### Calculated effective hole mass and band gap for crystals that contain hafnium

This table covers 7 crystals that contain hafnium. Their effective hole mass and band gap were calculated in VASP at the PBE+D3(BJ) level. Mean atomic masses come from the chemical formulas, not from the calculations.

| crystal | hole mass (mₑ) | mean atomic mass (u) | band gap (eV) |
|---|---|---|---|
| Hf3SnS8 (P-3m1) | 0.73 | 75.89 | 0.9 |
| ZrHf3S8 (P-3m1) | 0.65 | 73.60 | 0.8 |
| ZrHfSeS3 (Cm) | 0.55 | 74.14 | 0.6 |
| Hf2Sn3Se5S5 (P3m1) | 0.34 | 84.55 | 0.5 |
| ZrHfSn3Se5S5 (P3m1) | 0.34 | 78.73 | 0.4 |
| Hf4Se5S3 (Cm) | 0.31 | 100.42 | 0.4 |
| ZrHf3Se4S4 (Pm) | 0.72 | 89.23 | 0.4 |

On the whole, entries whose mean atomic mass is higher show a smaller band gap. Hf3SnS8 runs against this trend: its mean atomic mass is higher than that of ZrHf3S8 (75.89 u against 73.60 u), yet its band gap, at 0.9 eV, is larger than the 0.8 eV of ZrHf3S8. For ZrHf3S8 and ZrHfSeS3, the mean atomic mass barely differs (73.60 u, 74.14 u), while the band gap does (0.8 eV, 0.6 eV). As is usual for PBE+D3(BJ), the calculated band gaps are likely smaller than measured ones.